Computed ionisation energy and minimum direct gap for films that contain aluminium

The table below lists the ionisation energy and minimum direct gap of 13 films that contain aluminium, as calculated with PBE+D3(BJ) in GPAW 26.7.0. All crystal structures had been relaxed with PBEsol before the present calculations were made.

| crystal | crystal structure | film | ionisation energy (eV) | minimum direct gap (eV) |
|---|---|---|---|---|
| Al2TeC(11-20) | R3m | 5.4 Å | 4.3 | 0.19 |
| GaAlSb2(11-20) | R3m | 8.7 Å | 4.5 | 1.09 |
| AlIn2SbAs2(11-20) | P3m1 | 8.7 Å | 4.9 | 0.99 |
| AlGa2BAs4(11-20) | P3m1 | 7.7 Å | 5.1 | 1.33 |
| GaAlAs2(11-20) | R3m | 10.0 Å | 5.1 | 1.16 |
| Al5AsP4(100) | I-4 | 17.4 Å | 5.2 | 1.05 |
| AlGa4InAs2P4(010) | Cm | 17.8 Å | 5.2 | 1.23 |
| Al4AsP3(010) | Cm | 5.9 Å | 5.5 | 0.34 |
| AlGa2P2N(11-20) | P3m1 | 7.3 Å | 5.5 | 1.43 |
| GaAlN2(11-20) | P3m1 | 7.9 Å | 5.7 | 2.22 |
| AlP(110) | zinc blende | 9.7 Å | 5.7 | 1.29 |
| AlGa2N3(010) | Imm2 | 18.9 Å | 5.9 | 2.31 |
| Al2O3(0001) | R-3c | 6.5 Å | 7.0 | 5.15 |

In general, crystals with a larger minimum direct gap also have a higher ionisation energy, although the relation is not strict. This does not hold for AlGa2BAs4(11-20) and Al4AsP3(010). The minimum direct gap is 1.33 eV for AlGa2BAs4(11-20) and 0.34 eV for Al4AsP3(010), whereas the ionisation energy is 5.1 eV for AlGa2BAs4(11-20) and 5.5 eV for Al4AsP3(010), so that the ionisation energy of AlGa2BAs4(11-20) is lower. The minimum direct gap ranges from 0.19 eV for Al2TeC(11-20) to 5.15 eV for Al2O3(0001).